## Worked example: effective hole mass, band gap and volume per atom of crystals of space group Cm that contain sulfur

We start from a table of 7 crystals of space group Cm that contain sulfur. For each one it gives the effective hole mass, band gap and volume per atom, as calculated with rev-vdW-DF2 in VASP.

```
crystal        hole mass (mₑ)  band gap (eV)  volume per atom (Å³)
Ga4Te2SeS               0.283            0.4                 27.05
Bi2Sb2Te3SeS2           0.301            0.5                 30.00
GaIn7S8                 0.219            0.6                 25.82
Sn3Se2S4                0.652            0.7                 24.12
Ga6Se5S                 0.220            0.8                 24.41
W3Se5S                  0.869            0.9                 20.24
Al6Se5S                 0.426            1.2                 24.55
```

Crystals with a larger volume per atom mostly have a smaller band gap. Not every pair follows this. Although Al6Se5S has a larger volume per atom than Sn3Se2S4 (24.55 Å³ against 24.12 Å³), its band gap is larger (1.2 eV against 0.7 eV).